**Computed formation energy, band gap, density and lattice parameter a for crystals of space group P-1 that contain arsenic**

The values in this table come from PBEsol calculations in VASP 6.6.1 and cover the formation energy, band gap, density and lattice parameter a of 8 crystals of space group P-1 that contain arsenic.

```
crystal        formation energy (eV/atom)  band gap (eV)  density (g/cm³)  a (Å)
Ca2MgAs2H4O10                      −1.952          3.928              3.5   5.56
NaAs3H2O9                          −1.324          2.797              3.7   7.25
NbAsO4                             −2.126          2.307              4.8   5.40
SrCdAs2O7                          −1.736          2.487              5.1   5.82
BaCdAs2O7                          −1.729          2.572              5.3   5.83
VCdAsO6                            −1.679          1.421              5.3   4.96
MnAs4                              −0.117          0.000              6.6   5.52
PdPtAs4                            −0.313          0.323              8.6   4.69
```

The table shows a tendency for the lattice parameter a to increase along with the band gap. The tendency does not hold between Ca2MgAs2H4O10 and BaCdAs2O7: the band gap is 3.928 eV for Ca2MgAs2H4O10 and 2.572 eV for BaCdAs2O7, but the lattice parameter a is 5.56 Å for Ca2MgAs2H4O10 and 5.83 Å for BaCdAs2O7, so Ca2MgAs2H4O10 has the smaller lattice parameter a.